# Calculated minimum direct gap, density and volume per atom for crystals that contain lead

None of the values in this table are measured. The minimum direct gap, density and volume per atom of these 19 crystals that contain lead come from vdW-DF-cx calculations carried out in SIESTA.

```
crystal                    minimum direct gap (eV)  density (g/cm³)  volume per atom (Å³)
HfSnPb2O6 (Pmm2)                               2.1            9.454                  14.2
BaHf2PbO6 (Amm2)                               3.7            9.237                  14.3
PbO (P4/nmm)                                   2.0            9.104                  20.4
HfTi2Pb3O9 (P-3m1)                             2.2            8.981                  12.8
SrHf2PbO6 (P4/mmm)                             3.2            8.876                  14.0
TiSnPb2O6 (Pmm2)                               1.9            8.363                  13.4
ZrSnPb2O6 (Pmm2)                               2.1            8.326                  14.4
PbZrO3 (Pnma)                                  2.7            8.126                  14.2
ZrTiPb2O6 (I4mm)                               2.6            8.084                  13.3
PbZrO3 (cubic perovskite)                      2.4            8.007                  14.4
ZrTiPb2O6 (P4mm)                               2.7            7.947                  13.6
PbZrO3 (Amm2)                                  2.7            7.896                  14.6
PbSb2O6 (P-31m)                                2.2            6.626                  15.2
PbSnS2 (Pmc2_1)                                0.9            6.429                  25.2
MgPbO2 (P4/nmm)                                1.6            6.056                  18.1
ZnPbS2 (Cm)                                    1.8            5.941                  23.5
CsPbF3 (Amm2)                                  3.1            5.861                  22.5
ZnPbS2 (P-6m2)                                 0.7            5.127                  27.3
KPbCl3 (cubic perovskite)                      1.9            3.380                  34.7
```

As a rule, the crystals with a larger volume per atom have a lower density, though the rule is not strict. PbO and ZrTiPb2O6 (P4mm) run against this: PbO has the larger volume per atom (20.4 Å³ against 13.6 Å³), yet its density is higher (9.104 g/cm³ against 7.947 g/cm³). The comparison of PbO and ZrTiPb2O6 (P4mm) shows that volume alone does not set the density. PbO has the larger volume per atom, yet its mean atomic mass of 112 u exceeds the 65 u of ZrTiPb2O6 (P4mm) by enough to make PbO the denser crystal. Another pair that goes against the trend is BaHf2PbO6 and ZrTiPb2O6 (I4mm). The volume per atom of BaHf2PbO6 is larger, 14.3 Å³ versus 13.3 Å³, but its density of 9.237 g/cm³ is higher than the 8.084 g/cm³ of ZrTiPb2O6 (I4mm). At first sight one might expect ZrTiPb2O6 (I4mm) to be denser, since BaHf2PbO6 has the larger volume per atom. But the average atom of BaHf2PbO6 is heavier, 80 u compared with 65 u, and density is mean atomic mass divided by volume per atom. That is why BaHf2PbO6 ends up denser.